Table 1 lists the density of states near the Fermi level, substitution energy, distance to the site's neighbours and change in volume per atom of 12 ruthenium-doped crystals. I calculated all values with PBE in the unnamed plane-wave code.

| crystal | crystal structure | defect | DOS within 0.4 eV of the Fermi level (states/eV per atom) | substitution energy (eV) | mean distance to neighbours (Å) | change in volume (%) |
|---|---|---|---|---|---|---|
| TiNbCo4 | F-43m | Ru-doped, cell of 24 atoms | 1.511 | 0.19 | 2.4282 | 1.6 |
| TiCoNiSi6 | P3m1 | Ru-doped, cell of 36 atoms | 0.330 | 0.79 | 2.4078 | 1.6 |
| Co3Mo | P6_3/mmc | Ru-doped, cell of 24 atoms | 0.931 | 0.16 | 2.5735 | 1.5 |
| Fe | I4/mmm | Ru-doped, cell of 32 atoms | 1.258 | 0.26 | 2.5253 | 1.2 |
| FeCo3B2 | Fmm2 | Ru-doped, cell of 36 atoms | 0.944 | 0.64 | 2.5126 | 1.1 |
| ScFeGe | P-62m | Ru-doped, cell of 27 atoms | 0.868 | -0.59 | 2.6267 | 0.8 |
| FeNi | Cmmm | Ru-doped, cell of 36 atoms | 0.928 | 0.46 | 2.5456 | 0.7 |
| LaCu2Ge2 | I4/mmm | Ru-doped, cell of 25 atoms | 0.369 | 0.15 | 2.4653 | 0.6 |
| FePd | R-3m | Ru-doped, cell of 32 atoms | 1.005 | 0.61 | 2.7161 | 0.5 |
| Os | hcp | Ru-doped, cell of 36 atoms | 0.612 | -0.04 | 2.7222 | -0.1 |
| TaWN2 | Pmm2 | Ru-doped, cell of 24 atoms | 0.380 | 2.63 | 2.3498 | -0.1 |
| TaNbC2 | P-6m2 | Ru-doped, cell of 36 atoms | 0.424 | 2.35 | 2.1778 | -0.6 |

In this set, the substitution energy is highest for Ru-doped TaWN2 and lowest for Ru-doped ScFeGe, at 2.63 eV and -0.59 eV respectively. On the whole, the distance to the site's neighbours falls as the substitution energy rises: where the substitution energy is higher, the distance to the site's neighbours is mostly smaller. The trend breaks down for Ru-doped FePd relative to Ru-doped LaCu2Ge2. Its substitution energy is higher, at 0.61 eV against 0.15 eV, but its distance to the site's neighbours is larger, at 2.7161 Å against 2.4653 Å.

All defects are neutral, and their energies refer to atoms exchanged with the pure elements.